Below are the outward shift of the neighbours and defect formation energy for 11 point defects in crystals that contain phosphorus. All values were calculated with MACE-MPA-0 using MACE.

```
crystal     crystal structure                                                                     defect  mean outward shift of neighbours (Å)  defect formation energy (eV)
AlBP2                      Pm                                  P vacancy (site 4 of 6), cell of 23 atoms                                   0.3                           1.7
AlPO4                     I-4  Al-on-P antisite, −1% biaxial strain in the (001) plane, cell of 30 atoms                                   0.2                           4.4
LiYAgP2                  Pmmm                                         Y-on-Li antisite, cell of 30 atoms                                   0.2                           0.5
Al2Ga4PN5                P3m1                                 Ga vacancy (site 2 of 4), cell of 35 atoms                                   0.2                           3.8
Al2GaAs2P                P3m1                          P-on-As antisite (next to 4 Al), cell of 24 atoms                                  -0.1                          -0.3
AlGa4AsP4                  Cm                                 Ga vacancy (site 3 of 4), cell of 29 atoms                                  -0.1                           2.8
GaP                  wurtzite                                               Ga vacancy, cell of 35 atoms                                  -0.1                           2.7
AlInP2                    R3m                                 Al vacancy (site 3 of 4), cell of 47 atoms                                  -0.1                           3.9
Al3InSb2P2                 Cm                          P-on-Sb antisite (next to 4 Al), cell of 32 atoms                                  -0.2                          -0.6
Al5As3P2                 Imm2                                 As vacancy (site 2 of 2), cell of 29 atoms                                  -0.3                           3.4
Al2GaIn3P6               P3m1                                  P vacancy (site 3 of 6), cell of 35 atoms                                  -0.4                           1.4
```

Looking at the defect formation energy column, the highest value belongs to the Al-on-P antisite in AlPO4 (4.4 eV) and the lowest to the P-on-Sb antisite in Al3InSb2P2 (-0.6 eV). Comparing the outward shift of the neighbours with the defect formation energy does not reveal any clear pattern here. Defect energies in this section assume neutral defects and atoms exchanged with the pure elements.